## Surface energy and mean nearest-neighbour distance of films that contain indium

So what's in the table: 19 films that contain indium, with surface energy and mean nearest-neighbour distance for each, worked out using MACE-MPA-0 in MACE.

| crystal | crystal structure | film | surface energy (J/m²) | mean nearest-neighbour distance (Å) |
|---|---|---|---|---|
| SrIn2Pt(001) | Cmcm | 12.0 Å | 0.7 | 2.8696 |
| GaIn4Sb5(100) | I-4m2 | 4.6 Å | 0.3 | 2.7790 |
| InPdSn(11-20) | P3m1 | 8.6 Å | 0.5 | 2.6793 |
| AlIn2Sb2P(010) | Imm2 | 6.6 Å | 0.5 | 2.6193 |
| GaIn2SbAs2(100) | Imm2 | 6.5 Å | 0.5 | 2.5650 |
| AlIn2SbAs2(11-20) | P3m1 | 4.3 Å | 0.4 | 2.5631 |
| Ga3InSbAs3(010) | Cm | 6.3 Å | 0.5 | 2.5126 |
| AlIn2As2P(11-20) | P3m1 | 8.4 Å | 0.5 | 2.5078 |
| Al3GaInAs5(11-20) | R3m | 6.2 Å | 0.6 | 2.4670 |
| AlIn4As2P3(010) | Cm | 4.2 Å | 0.5 | 2.4635 |
| AlInP2(010) | Cm | 8.0 Å | 0.6 | 2.3983 |
| Ga3InP4(010) | Cm | 7.8 Å | 0.6 | 2.3742 |
| Ga4InP5(11-20) | R3m | 7.8 Å | 0.6 | 2.3670 |
| AlGaInP3(11-20) | P3m1 | 4.0 Å | 0.6 | 2.3479 |
| ScZnInO4(11-20) | R3m | 8.5 Å | 1.0 | 2.0196 |
| CaAlInO4(11-20) | R3m | 8.5 Å | 0.6 | 1.9811 |
| NbInO4(001) | P2/c | 10.3 Å | 1.1 | 1.9672 |
| Al2GaIn3N6(010) | Cm | 14.9 Å | 1.3 | 1.9474 |
| In2Si2O7(110) | C2/m | 15.4 Å | 0.8 | 1.7355 |

Crystals with a larger mean nearest-neighbour distance mostly have a lower surface energy. It doesn't hold for SrIn2Pt(001) compared with AlIn4As2P3(010). Its mean nearest-neighbour distance is larger (2.8696 Å against 2.4635 Å), yet its surface energy, at 0.7 J/m², is higher than that of AlIn4As2P3(010), at 0.5 J/m².